The table below lists the minimum direct gaps of 11 crystals of space group P3m1, calculated with SCAN in GPAW. The geometries were not relaxed in these calculations but taken from an earlier relaxation with PBEsol. The mean atomic mass listed in the table is not a calculated result. It follows directly from the chemical formula.

| crystal | minimum direct gap (eV) | mean atomic mass (u) |
|---|---|---|
| AlGa2P3 | 2.42 | 43 |
| GaBP2 | 1.40 | 36 |
| Al4Sb3As | 0.60 | 69 |
| AlIn2N3 | 0.63 | 50 |
| AlBN2 | 5.58 | 16 |
| InAlN2 | 1.32 | 42 |
| GaIn5P6 | 0.82 | 69 |
| ScGaO3 | 3.26 | 33 |
| GaInAsP | 0.62 | 73 |
| Al2GaSbP2 | 0.92 | 51 |
| ScGaInN3 | 2.22 | 45 |

On the whole, the minimum direct gap is smaller where the mean atomic mass is higher, though the tendency is not strict. AlGa2P3 and GaBP2 run against this tendency. AlGa2P3 has the higher mean atomic mass of the two (43 u against 36 u), yet its minimum direct gap is larger (2.42 eV against 1.40 eV). Likewise, ScGaInN3 does not follow the tendency when set beside InAlN2. Its mean atomic mass is higher (45 u against 42 u for InAlN2), and yet its minimum direct gap (2.22 eV) is larger than that of InAlN2 (1.32 eV). Of the crystals in the table, AlBN2 has the largest minimum direct gap (5.58 eV) and Al4Sb3As the smallest (0.60 eV).

Whether each of these crystals can be made is not settled by such calculations, and several exist only on paper.